### Computed electron affinity, energy above the bulk and ionisation energy for sheets that contain selenium

Here are 14 sheets that contain selenium, each with its electron affinity, energy above the bulk and ionisation energy. The numbers come from calculations with r2SCAN+D3(BJ), run in GPAW.

```
crystal               form  electron affinity (eV)  energy above the bulk (J/m²)  ionisation energy (eV)
Bi2Sb4Te3Se6      2 layers                    4.66                         0.311                    5.47
SrSbSe2F      single layer                    4.77                         0.499                    4.88
Hf2TeSe2S     single layer                    4.82                         0.306                    5.24
BiSb3Se6      single layer                    4.83                         0.315                    5.69
ZrHf4Se10     single layer                    4.97                         0.335                    5.91
Hf4Se3S5          2 layers                    5.07                         0.339                    6.24
ZrSeS         single layer                    5.17                         0.338                    6.26
Zr2HfTiSe8    single layer                    5.35                         0.358                    5.78
Zr2TiSe6      single layer                    5.35                         0.367                    5.74
HfTi2Se6          2 layers                    5.41                         0.402                    5.48
GeSn2Se6      single layer                    5.46                         0.296                    6.13
GeSn3Se8          2 layers                    5.52                         0.314                    6.15
GeSnSe4           2 layers                    5.72                         0.317                    6.05
TeSeO6        single layer                    6.31                         0.259                    9.59
```

Of all the crystals here, TeSeO6 has the highest ionisation energy, at 9.59 eV. SrSbSe2F has the lowest, at 4.88 eV. In most cases, the crystals with the larger electron affinity also show the higher ionisation energy. HfTi2Se6 and ZrHf4Se10 break the pattern. The electron affinity of HfTi2Se6, 5.41 eV, is larger than the 4.97 eV of ZrHf4Se10. Even so, its ionisation energy is lower: 5.48 eV against 5.91 eV.